The table below lists density of states near the Fermi level and mean nearest-neighbour distance for 9 films with (11-20) faces, calculated with PBEsol in the unnamed plane-wave code.

| crystal | crystal structure | film | DOS within 0.2 eV of the Fermi level (states/eV per atom) | mean nearest-neighbour distance (Å) |
|---|---|---|---|---|
| ZrTa2Si3C6(11-20) | – | 10 Å, Zr at the surface | 0.32 | 1.92 |
| InCuO2(11-20) | P3m1 | 8.6 Å | 0.58 | 1.97 |
| TiWC2(11-20) | R-3m | 6.1 Å | 0.44 | 2.05 |
| Zr2CN(11-20) | R-3m | 6.5 Å | 0.52 | 2.15 |
| CoNiPd(11-20) | – | 8 Å, Pd at the surface | 1.20 | 2.40 |
| RuMo(11-20) | WC type | 4.1 Å | 1.32 | 2.52 |
| Li2Mg4CoAu(11-20) | R-3m | 4.5 Å | 0.56 | 2.62 |
| Sc4GaPt3(11-20) | R-3m | 11.6 Å | 0.61 | 2.72 |
| Ta6Nb(11-20) | R-3 | 12.3 Å | 1.39 | 2.73 |

Crystals with a larger mean nearest-neighbour distance mostly have a higher density of states near the Fermi level as well. The tendency does not hold for Zr2CN(11-20) and InCuO2(11-20). With mean nearest-neighbour distance values of 2.15 Å and 1.97 Å, the density of states near the Fermi level of Zr2CN(11-20) is lower: 0.52 states/eV per atom against 0.58 states/eV per atom. Another exception: Li2Mg4CoAu(11-20) has a larger mean nearest-neighbour distance than CoNiPd(11-20) (2.62 Å versus 2.40 Å), while its density of states near the Fermi level is lower (0.56 states/eV per atom versus 1.20 states/eV per atom).